This page gives calculated density of states near the Fermi level, change in volume per atom and substitution energy for 7 manganese-doped crystals. The calculations were done in the unnamed plane-wave code at the HSE06 level.

```
crystal  crystal structure                      defect  DOS within 0.4 eV of the Fermi level (states/eV per atom)  change in volume (%)  substitution energy (eV)
Al2Pt         antifluorite  Mn-doped, cell of 24 atoms                                                      0.370                  1.43                     4.115
WSi2                I4/mmm  Mn-doped, cell of 27 atoms                                                      0.191                  1.10                     1.705
VRh                 P4/mmm  Mn-doped, cell of 32 atoms                                                      0.618                 -0.22                     1.764
TaCr2          cubic Laves  Mn-doped, cell of 24 atoms                                                      0.673                 -0.37                     0.890
Ru                     hcp  Mn-doped, cell of 36 atoms                                                      0.606                 -0.58                     2.259
Ti                  P6/mmm  Mn-doped, cell of 36 atoms                                                      0.620                 -0.60                     1.674
Pt2Si               I4/mmm  Mn-doped, cell of 24 atoms                                                      0.145                 -1.83                     2.453
```

There is a rough trend that the substitution energy is lower where the density of states near the Fermi level is higher. The trend breaks for Mn-doped Ru and Mn-doped WSi2. Mn-doped Ru has a density of states near the Fermi level of 0.606 states/eV per atom and Mn-doped WSi2 one of 0.191 states/eV per atom, yet the substitution energy is 2.259 eV for Mn-doped Ru and 1.705 eV for Mn-doped WSi2, so higher for Mn-doped Ru. These are neutral defects, with energies given for exchange of atoms with the pure elements.